### Computed ionisation energy, band gap and electron affinity across sheets that contain magnesium

The table below lists the ionisation energy, band gap and electron affinity of 6 sheets that contain magnesium, all calculated with PBE in GPAW.

| crystal | ionisation energy (eV) | band gap (eV) | electron affinity (eV) |
|---|---|---|---|
| MgH2O2 | 4.6 | 3.36 | 1.216 |
| MgZnO2 | 4.8 | 1.33 | 3.465 |
| MgCd3I8 | 6.4 | 2.42 | 3.985 |
| MgI2 | 6.5 | 3.67 | 2.803 |
| MgCdBr4 | 7.2 | 3.37 | 3.847 |
| MgSnBr6 | 7.3 | 2.08 | 5.240 |

The ionisation energy and the electron affinity follow each other fairly well. A higher ionisation energy usually means a larger electron affinity. An exception to this trend shows up with MgI2 and MgZnO2. Although MgI2 has the higher ionisation energy of the two (6.5 eV against 4.8 eV), its electron affinity is smaller, at 2.803 eV against 3.465 eV. The largest electron affinity belongs to MgSnBr6 and the smallest electron affinity to MgH2O2, with 5.240 eV and 1.216 eV respectively.